Maximum atomic spin moment and volume per atom for crystals that contain strontium

VASP calculations with PBE+U gave the maximum atomic spin moment and volume per atom of the 13 crystals that contain strontium tabulated below.

```
crystal       structure  max. spin moment of an atom (μB)  volume per atom (Å³)
SrFeAgF6          P-31c                               4.4                 16.36
Sr4VMnO8           Cmmm                               3.8                 13.84
Sr3VMn2O9          R-3m                               3.5                 12.78
Sr3Mn2RuO9     P6_3/mmc                               3.4                 12.46
Sr3ZrMn2O9     P6_3/mmc                               3.0                 12.88
Sr2Ca2Ni3F14      P-62m                               1.8                 13.15
Rb4SrNi3F12        R-3m                               1.8                 17.20
Sr2NiGe2O7     P2_12_12                               1.8                 15.34
SrV4Ni3O12          P-1                               1.8                 10.44
Sr2InNiO5          Ima2                               1.6                 14.30
SrCrInO4           Pnma                               1.1                 16.27
Sr2V2CrO9            Cc                               1.1                 13.70
Sr4VRhO8         P4/mmm                               0.9                 13.91
```

In this table, the maximum atomic spin moment does not follow the volume per atom in any clear way. Crystals that contain oxygen (10 in the table) average 13.59 Å³ in volume per atom, the remaining ones 15.57 Å³. Rb4SrNi3F12 has the largest volume per atom in the table (17.20 Å³), SrV4Ni3O12 the smallest volume per atom (10.44 Å³).